For 9 crystals that contain potassium, the table gives the refractive index and band gap as calculated in the unnamed code at the r2SCAN level.

| crystal | structure | long-wavelength refractive index | band gap (eV) |
|---|---|---|---|
| K2BrCl | P4/mmm | 1.531 | 5.364 |
| CsK3Tl4O4 | P1 | 2.137 | 1.596 |
| KNaNb2O6 | R3m | 2.197 | 2.771 |
| KCaCO3F | P-6m2 | 1.527 | 4.973 |
| KTaO3 | Cmmm | 2.095 | 2.684 |
| KBiTe2 | R-3m | 3.188 | 1.411 |
| KNbO3 | P4mm | 2.254 | 1.996 |
| K2TaSbO6 | Fm-3m | 2.045 | 3.358 |
| KCdCO3F | P-6m2 | 1.621 | 2.676 |

Compared pair by pair, the crystal whose band gap is larger usually has the lower refractive index. The tendency does not hold for KNaNb2O6 and KCdCO3F. Although KNaNb2O6 has a larger band gap (2.771 eV against 2.676 eV), its refractive index of 2.197 is higher than the 1.621 of KCdCO3F. Of all entries, KBiTe2 has the highest refractive index (3.188) and KCaCO3F the lowest refractive index (1.527).